Calculations with SevenNet-0+D3(BJ), performed in SevenNet 0.13.0, provide the formation energy, minimum optical phonon frequency and maximum zone-centre phonon frequency without LO shift of the 15 crystals of space group P-6m2 that contain oxygen tabulated below.

```
crystal    formation energy (eV/atom)  min. optical phonon at Γ (cm⁻¹)  max. phonon at Γ, no LO shift (cm⁻¹)
Lu4P2O3                       -2.5031                           -105.6                                567.52
TiSiO4                        -2.8951                            -57.1                               1192.23
SnSiO4                        -2.0242                           -114.3                               1175.26
CsCdCO3F                      -1.7521                           -237.8                               1422.76
AlGaBi2O6                     -1.8033                             57.6                                745.16
Al2GaInO6                     -2.1141                           -223.2                                834.44
Y2GaInO6                      -2.7391                             64.8                                681.81
GaTlBi2O6                     -1.2734                             25.2                                607.89
SiCO4                         -1.7217                           -233.5                               1271.86
AlGaIn2O6                     -2.1067                             83.3                                691.49
GaInBi2O6                     -1.5120                             48.0                                609.10
LiBiO2                        -1.4634                            -58.6                                339.02
CdAgHCO3                      -0.6879                           -132.6                               1922.22
NaCdCO3F                      -1.7419                            -82.4                               1408.65
Sc2GaInO6                     -2.6519                           -126.8                                696.30
```

The formation energy and the minimum optical phonon frequency do not appear to be related in any systematic way for these crystals. With a formation energy of -2.1141 eV/atom, Al2GaInO6 is nearly matched by AlGaIn2O6 (-2.1067 eV/atom) in this respect, yet the minimum optical phonon frequency differs markedly, being -223.2 cm⁻¹ for Al2GaInO6 and 83.3 cm⁻¹ for AlGaIn2O6. By convention, imaginary phonon frequencies appear in the table with a negative sign. A structure exhibiting one or more of them is not stable in its present form.